Calculated electron affinity, ionisation energy and minimum direct gap for films that contain indium

The values in the table were obtained from HSE06@PBE calculations in GPAW 26.7.0 and cover the electron affinity, ionisation energy and minimum direct gap of 8 films that contain indium. All structures used here had first been relaxed with r2SCAN.

| crystal | crystal structure | film | electron affinity (eV) | ionisation energy (eV) | minimum direct gap (eV) |
|---|---|---|---|---|---|
| AlIn2Sb2As(010) | Imm2 | 13.2 Å | 3.86 | 4.817 | 0.96 |
| AlIn2Sb3(11-20) | P3m1 | 4.5 Å | 3.55 | 5.221 | 1.88 |
| AlIn2As3(010) | Imm2 | 6.3 Å | 4.25 | 5.346 | 1.56 |
| InTlTe2(100) | I4/mcm | 12.6 Å | 4.36 | 5.664 | 1.31 |
| Ga2InP3(110) | Cmc2_1 | 11.6 Å | 3.55 | 5.796 | 2.38 |
| InAgS2(010) | Pna2_1 | 4.1 Å | 3.71 | 6.731 | 3.19 |
| MgHfIn2O6(11-20) | P-3m1 | 5.2 Å | 3.47 | 6.780 | 3.31 |
| TaInO4(001) | P2/c | 5.2 Å | 3.63 | 8.143 | 4.51 |

On the whole, the minimum direct gap was larger where the ionisation energy was higher, although the tendency was not strict. Against this tendency, InTlTe2(100) had a higher ionisation energy than AlIn2Sb3(11-20) (5.664 eV against 5.221 eV) but a minimum direct gap that was smaller (1.31 eV against 1.88 eV). The 3 crystals that contain aluminium had a mean minimum direct gap of 1.47 eV, against 2.94 eV for the remaining crystals. The largest minimum direct gap in the table was found for TaInO4(001) (4.51 eV), the smallest minimum direct gap for AlIn2Sb2As(010) (0.96 eV).